All values in the following table come from MACE-MPA-0 calculations in MACE and give the bulk modulus and transverse speed of sound of 15 crystals that contain cadmium.

\begin{tabular}{lrr}
\hline
crystal & bulk modulus (GPa) & transverse speed of sound (km/s) \\
\hline
MgZn2CdO4 (Amm2) & 96 & 2.3 \\
Cd2SiSnO6 (Fm-3m) & 188 & 2.0 \\
Cd2Ge2Sb3P (C2) & 40 & 1.5 \\
Mg3ZnCd2O6 (Pm) & 97 & 2.7 \\
Cd6TeSeS4 (C222) & 45 & 1.7 \\
Mg3ZnCd4O8 (P1) & 99 & 2.4 \\
Mn3CdSe4 (P3m1) & 42 & 1.7 \\
MgZn3Cd2S6 (P31m) & 59 & 2.4 \\
Ga4CdCuO8 (F-43m) & 146 & 2.9 \\
ZnCdSiGeO6 (Pc) & 206 & 4.0 \\
BeCd5Se3S3 (P3m1) & 49 & 1.8 \\
Cd2Bi2S4IBr (Cm) & 24 & 1.5 \\
MgZnCd2S2O2 (Amm2) & 71 & 2.2 \\
ZnCdSn2Sb4 (Aem2) & 39 & 1.4 \\
AlCdCuHgSe4 (I-4) & 49 & 1.7 \\
\hline
\end{tabular}

Of all the crystals in the table, ZnCdSiGeO6 has the highest bulk modulus at 206 GPa, while Cd2Bi2S4IBr has the lowest at 24 GPa. There is a general tendency for the transverse speed of sound to be higher in crystals whose bulk modulus is higher, with some exceptions.

The tendency does not hold for Cd2SiSnO6 and MgZn3Cd2S6. Although the bulk modulus of Cd2SiSnO6 is higher (188 GPa against 59 GPa), its transverse speed of sound is lower than that of MgZn3Cd2S6 (2.0 km/s against 2.4 km/s). Averaged over the 7 crystals that contain oxygen, the bulk modulus is 129 GPa, compared with 43 GPa for the rest. These results say nothing about whether every crystal listed here can be synthesised, and some are known only from calculations.